# Debye temperature and elastic constant C11 calculated for crystals that contain oxygen

Listed below are 10 crystals that contain oxygen together with their Debye temperature and elastic constant C11. Each value comes from a calculation with PET-OMat-S in UPET.

```
crystal,elastic Debye temperature (K),C11 (GPa)
BaO (rock salt),300.12,120
LaEuV2O8 (I-4m2),377.77,171
BaFe2PbO6 (P4/mmm),438.41,185
CdNi2O4 (I4_1/a),376.32,192
AlInCdO4 (R3m),388.09,196
Ba2TiSnO6 (P4mm),492.66,271
K3TaBi2O9 (P4/mmm),471.70,272
Ru2O3 (R-3c),403.49,276
K2IrMoO6 (P4/mmm),563.20,304
TaNbO4 (I4_1md),532.25,555
```

The elastic constant C11 and the Debye temperature mostly move in the same direction. A crystal with a higher elastic constant C11 usually also has a higher Debye temperature. Compare AlInCdO4 and BaFe2PbO6: the elastic constant C11 is higher for AlInCdO4 (196 GPa as opposed to 185 GPa), yet the Debye temperature of AlInCdO4 is lower, at 388.09 K against 438.41 K. Of the crystals in the table, TaNbO4 has the highest elastic constant C11, at 555 GPa, and BaO has the lowest, at 120 GPa.